**Crystals that contain strontium: volume per atom, formation energy and maximum atomic spin moment**

The table lists 14 crystals that contain strontium together with their volume per atom, formation energy and maximum atomic spin moment, calculated with PBE in VASP 6.6.1. The column of mean atomic masses does not derive from the calculations. It follows from the composition given by the formula.

```json
[
  {"crystal": "SrV2 (P4_332)", "volume per atom (Å³)": 23.82, "formation energy (eV/atom)": 1.08, "mean atomic mass (u)": 63, "max. spin moment of an atom (μB)": 0.40},
  {"crystal": "Sr2Mn3In4Pb (P-4m2)", "volume per atom (Å³)": 26.75, "formation energy (eV/atom)": 0.04, "mean atomic mass (u)": 101, "max. spin moment of an atom (μB)": 3.95},
  {"crystal": "SrNiBi4 (Pmma)", "volume per atom (Å³)": 29.66, "formation energy (eV/atom)": -0.16, "mean atomic mass (u)": 164, "max. spin moment of an atom (μB)": 0.00},
  {"crystal": "SrIn4Co (Pmma)", "volume per atom (Å³)": 24.02, "formation energy (eV/atom)": -0.21, "mean atomic mass (u)": 101, "max. spin moment of an atom (μB)": 0.00},
  {"crystal": "Sr4In13Fe3Au6 (P-6m2)", "volume per atom (Å³)": 24.14, "formation energy (eV/atom)": -0.28, "mean atomic mass (u)": 123, "max. spin moment of an atom (μB)": 2.35},
  {"crystal": "SrNi2Si4 (Fddd)", "volume per atom (Å³)": 18.41, "formation energy (eV/atom)": -0.28, "mean atomic mass (u)": 45, "max. spin moment of an atom (μB)": 0.00},
  {"crystal": "SrFe9As3P2 (P6_3/mmc)", "volume per atom (Å³)": 14.12, "formation energy (eV/atom)": -0.33, "mean atomic mass (u)": 58, "max. spin moment of an atom (μB)": 2.05},
  {"crystal": "SrCrPbBiSe6 (F-43m)", "volume per atom (Å³)": 28.55, "formation energy (eV/atom)": -0.36, "mean atomic mass (u)": 103, "max. spin moment of an atom (μB)": 2.58},
  {"crystal": "SrCoPtAs2 (P2_1/c)", "volume per atom (Å³)": 18.49, "formation energy (eV/atom)": -0.63, "mean atomic mass (u)": 98, "max. spin moment of an atom (μB)": 0.02},
  {"crystal": "Sr2RuSnO6 (P4/mbm)", "volume per atom (Å³)": 13.08, "formation energy (eV/atom)": -1.99, "mean atomic mass (u)": 49, "max. spin moment of an atom (μB)": 1.39},
  {"crystal": "Sr2CdReO6 (Fm-3m)", "volume per atom (Å³)": 14.36, "formation energy (eV/atom)": -2.00, "mean atomic mass (u)": 57, "max. spin moment of an atom (μB)": 0.75},
  {"crystal": "Sr2NiWO6 (I4/m)", "volume per atom (Å³)": 12.57, "formation energy (eV/atom)": -2.32, "mean atomic mass (u)": 51, "max. spin moment of an atom (μB)": 1.59},
  {"crystal": "BaSrTiRuO6 (P4mm)", "volume per atom (Å³)": 12.69, "formation energy (eV/atom)": -2.46, "mean atomic mass (u)": 47, "max. spin moment of an atom (μB)": 0.49},
  {"crystal": "Sr2ZrRuO6 (P4/mbm)", "volume per atom (Å³)": 13.26, "formation energy (eV/atom)": -2.55, "mean atomic mass (u)": 46, "max. spin moment of an atom (μB)": 1.40}
]
```

The formation energy ranges from -2.55 eV/atom for Sr2ZrRuO6 to 1.08 eV/atom for SrV2. A larger volume per atom goes, as a rule, with a higher formation energy. A counterexample is provided by SrCrPbBiSe6 and SrV2. The volume per atom is 28.55 Å³ for SrCrPbBiSe6 and 23.82 Å³ for SrV2, so that of SrCrPbBiSe6 is larger. The formation energy is -0.36 eV/atom for SrCrPbBiSe6 and 1.08 eV/atom for SrV2, so that of SrCrPbBiSe6 is lower. The 5 crystals that contain oxygen have a mean formation energy of -2.26 eV/atom. For the remaining crystals the mean is -0.13 eV/atom.